Band gap and lattice parameter a of crystals of space group F-43m that contain selenium

This table gives calculated band gap and lattice parameter a for 10 crystals of space group F-43m that contain selenium. All values come from PBEsol calculations that we run in Quantum ESPRESSO.

```
crystal     band gap (eV)  a (Å)
CaSeO4                2.7   7.38
SrSeO4                3.0   7.45
BaSeO4                3.5   7.55
Cu8SeSO2              1.2   9.20
AlCo4CuSe8            0.2   9.97
GaNi4CuSe8            0.0  10.09
MgZnAl4Se8            1.6  10.64
Al4FeHgSe8            0.0  10.67
Al4GaHgSe8            0.0  10.80
MgSc4CdSe8            0.6  11.13
```

The lattice parameter a ranges from 7.38 Å for CaSeO4 up to 11.13 Å for MgSc4CdSe8. Crystals with a larger lattice parameter a tend to have a smaller band gap.

MgSc4CdSe8 does not follow this trend. Its lattice parameter a is larger than that of GaNi4CuSe8 (11.13 Å against 10.09 Å), but its band gap is larger (0.6 eV against 0.0 eV). We find a further exception in BaSeO4 and CaSeO4. Although BaSeO4 has the larger lattice parameter a (7.55 Å for BaSeO4, 7.38 Å for CaSeO4), its band gap of 3.5 eV is larger than the 2.7 eV of CaSeO4. The lattice parameter a is almost the same for MgZnAl4Se8 (10.64 Å) and Al4FeHgSe8 (10.67 Å). Their band gaps, 1.6 eV and 0.0 eV, are clearly different.